Band gap and electron affinity of films that contain silver

Below are band gap and electron affinity for 10 films that contain silver. Every value is a calculated result. The calculations used LDA and were run in SIESTA 5.4.2. Structure relaxation was done in a separate step with PBEsol.

```
crystal,crystal structure,film,band gap (eV),electron affinity (eV)
AgIrTe4(010),P2_1/c,6.6 Å,0.20,4.610
AgI(110),rock salt,10.6 Å,0.42,4.623
BaTiAg2Se4(001),I222,12.6 Å,0.72,4.514
AgBi2S3Cl(010),P2_1/m,7.9 Å,0.90,4.427
RbHfAgTe3(010),P2_1/m,4.2 Å,1.34,3.981
YAgTe2(100),P-42_1m,6.9 Å,1.35,4.056
Ag2Se(100),P2_12_12_1,4.5 Å,1.38,4.381
Ag2CO3(001),P2_1/m,4.9 Å,1.48,4.525
TaNbAg2O6(11-20),R-3,10.9 Å,1.71,4.236
NaAgBrCl(11-20),R3m,4.1 Å,2.82,3.173
```

- The band gap and the electron affinity mostly move in opposite directions. Where the band gap is larger, the electron affinity is usually smaller.
- Ag2CO3(001) and RbHfAgTe3(010) are an example of an exception. Although the band gap of Ag2CO3(001) is larger, at 1.48 eV against 1.34 eV, its electron affinity is larger, at 4.525 eV against 3.981 eV.
- Of all crystals in the table, AgI(110) has the largest electron affinity, with 4.623 eV. NaAgBrCl(11-20) has the smallest, with 3.173 eV.